Formation energy and net spin moment per atom of crystals that contain oxygen

Here are calculated formation energy and net spin moment per atom for 7 crystals that contain oxygen. The calculations were done with PBE+U in VASP. I took the mean atomic mass straight from the formula, not from the calculations.

```
crystal	mean atomic mass (u)	formation energy (eV/atom)	net moment per atom (μB)
Fe2SnBiO6 (R3)	53.54	-1.72	0.10
La2Zn2CrO7 (P-42_1m)	47.71	-2.71	0.17
Cr2Ni5Ag5O12 (C2)	47.03	-1.01	0.29
Ba3V2Ge4O14 (C2)	44.71	-2.62	0.00
NbMn3Ag2O8 (C2/m)	42.96	-1.82	0.28
NaSrVO4 (Pnma)	32.22	-2.75	0.00
K6Na8Mn2O9 (P-3)	26.89	-1.47	0.40
```

Where the net spin moment per atom is larger, the formation energy is usually higher too. One exception is La2Zn2CrO7: its net spin moment per atom is larger than that of Fe2SnBiO6 (0.17 μB against 0.10 μB), yet its formation energy is lower (−2.71 eV/atom against −1.72 eV/atom).